**Calculated minimum optical phonon frequency and volume per atom of crystals of two elements**

Below are minimum optical phonon frequency and volume per atom of 8 crystals of two elements, calculated with LDA using VASP. The column of mean atomic mass is taken from the formulas alone.

```
crystal,structure,min. optical phonon at Γ (cm⁻¹),mean atomic mass (u),volume per atom (Å³)
Li3N,P6_3/mmc,243.6,8.71,8.0
BN,P6_3/mmc,53.1,12.41,8.7
TiO2,P4_2/nmc,-117.9,26.62,9.3
GeO2,P3_221,121.1,34.88,12.9
WO3,P4/nmm,-151.9,57.96,13.7
VW,Cmmm,224.1,117.39,14.0
Ta2W,CdI2 type,125.6,181.91,16.6
Na3Pb2,C2/m,42.0,96.67,28.6
```

No clear trend links volume per atom to minimum optical phonon frequency in this set. Averaged over the 3 crystals that contain oxygen, the minimum optical phonon frequency is -49.6 cm⁻¹. The remaining crystals average 137.7 cm⁻¹. Minimum optical phonon frequency ranges from -151.9 cm⁻¹ for WO3 up to 243.6 cm⁻¹ for Li3N. In the table, phonon frequencies below zero are imaginary frequencies written as negative numbers. Where they appear, the structure is not stable as given.